The table below lists the electron affinity, ionisation energy, mean nearest-neighbour distance and surface energy of 12 films that contain iodine, all calculated with PBEsol in VASP.

| crystal | crystal structure | film | electron affinity (eV) | ionisation energy (eV) | mean nearest-neighbour distance (Å) | surface energy (J/m²) |
|---|---|---|---|---|---|---|
| Cs2TeI6(111) | Fm-3m | 20.1 Å | 4.4 | 5.65 | 3.17 | 0.060 |
| Cs2SnI6(111) | Fm-3m | 20.0 Å | 5.5 | 5.59 | 3.12 | 0.061 |
| CsTlICl(110) | P4mm | 6.8 Å | 1.6 | 4.89 | 3.07 | 0.078 |
| RbKIBr(110) | P4/mmm | 10.4 Å | 1.7 | 5.76 | 3.42 | 0.100 |
| RbPbI3(010) | Pnma | 4.7 Å | 2.9 | 5.98 | 3.11 | 0.128 |
| Sn2IF3(110) | Cmcm | 4.1 Å | 2.9 | 5.67 | 2.29 | 0.136 |
| ZnCdAsI(11-20) | R3m | 8.9 Å | 3.9 | 5.24 | 2.49 | 0.172 |
| NaIO4(001) | I4_1/a | 11.7 Å | 6.2 | 8.22 | 1.90 | 0.194 |
| LiI(110) | rock salt | 8.4 Å | 2.1 | 5.85 | 2.76 | 0.214 |
| Zn2AsI(11-20) | P3m1 | 4.2 Å | 3.1 | 5.73 | 2.41 | 0.224 |
| BiSI(010) | Pnma | 6.2 Å | 4.1 | 5.49 | 2.71 | 0.435 |
| KMgNiIO6(11-20) | P312 | 5.2 Å | 5.8 | 5.95 | 1.95 | 0.644 |

- Sort the crystals by mean nearest-neighbour distance, and their surface energies mostly run the other way.
- The trend does not hold for LiI(110) and Sn2IF3(110). The mean nearest-neighbour distance of LiI(110) (2.76 Å) exceeds that of Sn2IF3(110) (2.29 Å), while the surface energy of LiI(110) (0.214 J/m²) is higher than the 0.136 J/m² of Sn2IF3(110).
- Between Cs2TeI6(111), at 0.060 J/m², and KMgNiIO6(11-20), at 0.644 J/m², lie the surface energies of all the other crystals.
- Among the crystals, 3 contain caesium. Their mean surface energy is 0.066 J/m², against 0.250 J/m² for all the others.